Computed mean nearest-neighbour distance and maximum zone-centre phonon frequency without LO shift for crystals of two elements

We calculated the mean nearest-neighbour distance and maximum zone-centre phonon frequency without LO shift of 16 crystals of two elements with MACE-MPA-0 in MACE, and the results are listed below. We did not calculate the mean atomic mass. It is simply worked out from the chemical formula.

```
crystal    structure  mean nearest-neighbour distance (Å)  max. phonon at Γ, no LO shift (cm⁻¹)  mean atomic mass (u)
Li3Ti     Cu3Au type                               2.9436                                338.18                 17.17
ScB2          P6/mmm                               2.0488                                729.00                 22.19
ZrO2            Pbcn                               2.1038                                707.54                 41.07
ZrC           P6_3mc                               2.1739                                500.47                 51.62
Ru2P3       P6_3/mmc                               2.3221                                267.31                 59.01
MgRu2    cubic Laves                               2.7203                                242.49                 75.48
MgTe       rock salt                               2.9937                                106.62                 75.95
CsF        rock salt                               3.0469                                103.63                 75.95
MgSn3     Cu3Au type                               3.3266                                141.20                 95.11
V2Te3            R-3                               2.7495                                182.81                 96.94
Cd7Sb         P4/mmm                               3.1804                                106.26                113.58
TiTa2    cubic Laves                               2.8899                                182.03                136.59
CrW2           P-3m1                               2.6012                                178.36                139.89
LuCd       CsCl type                               3.1802                                 84.37                143.69
AgPt            R-3m                               2.8017                                165.33                151.48
Sn5Bi3           R3m                               3.1478                                 96.36                152.56
```

If you sort the crystals by mean nearest-neighbour distance, the maximum zone-centre phonon frequency without LO shift generally falls as you go, if not at every single step. Li3Ti goes against this: its mean nearest-neighbour distance is larger than that of CrW2 (2.9436 Å against 2.6012 Å), yet its maximum zone-centre phonon frequency without LO shift is higher (338.18 cm⁻¹ against 178.36 cm⁻¹). MgSn3 is a further exception. Its mean nearest-neighbour distance is larger than that of CsF (3.3266 Å against 3.0469 Å), yet its maximum zone-centre phonon frequency without LO shift is higher than that of CsF (141.20 cm⁻¹ against 103.63 cm⁻¹). No crystal here goes above the maximum zone-centre phonon frequency without LO shift of ScB2, which is 729.00 cm⁻¹, or below that of LuCd, which is 84.37 cm⁻¹.